The following table collects calculated elastic constant C13, elastic constant C44, formation energy and density for 21 crystals that contain aluminium. We obtain them with r2SCAN in VASP.

```
crystal,structure,C13 (GPa),C44 (GPa),formation energy (eV/atom),density (g/cm³)
SrAlSiH,P3m1,22,43,-0.527,3.1
Al3As2P,P3m1,40,42,-0.663,3.3
Al4GaAs3P2,I-4m2,59,63,-0.624,3.5
Sc2AlN3,P-3m1,93,150,-1.898,4.2
AlGaAg2S4,I-42m,59,25,-0.745,4.3
AlCd2AgS4,I-42m,58,26,-0.860,4.4
Al2InAs3,P3m1,36,34,-0.527,4.4
AlInSbP,R3m,32,28,-0.345,4.4
AlCdSbSe,R3m,32,20,-0.539,4.9
AlInSbAs,P3m1,27,24,-0.311,4.9
TiNbAl2,P4/mmm,94,124,-0.409,4.9
Al10WMo,P312,63,118,-0.233,5.0
Al4Bi2SbAs,P-42m,39,40,-0.183,5.2
AlCd2CuSe4,I-4,52,30,-0.753,5.2
AlCd2AgTe4,I-42m,37,22,-0.501,5.5
AlInBiP,P3m1,26,22,-0.195,5.5
TaAl10W,P312,64,105,-0.194,5.7
Cr2Al,I4/mmm,128,100,0.026,5.9
AlAg,R-3m,64,32,-0.020,6.8
LaAlPbO4,I4mm,121,35,-2.866,8.0
Hf3AlC2,P6_3/mmc,78,127,-0.962,10.7
```

When we move to crystals whose elastic constant C13 is higher, the elastic constant C44 mostly becomes higher too. AlGaAg2S4 runs against this tendency: its elastic constant C13 is higher than that of SrAlSiH (59 GPa against 22 GPa), yet its elastic constant C44 is lower (25 GPa against 43 GPa).

Compare LaAlPbO4 with Al10WMo as well. Here the higher elastic constant C13 belongs to LaAlPbO4 (121 GPa, while Al10WMo has 63 GPa), and still LaAlPbO4 shows a lower elastic constant C44, namely 35 GPa against 118 GPa. The lowest elastic constant C44 belongs to AlCdSbSe (20 GPa), the highest elastic constant C44 to Sc2AlN3 (150 GPa).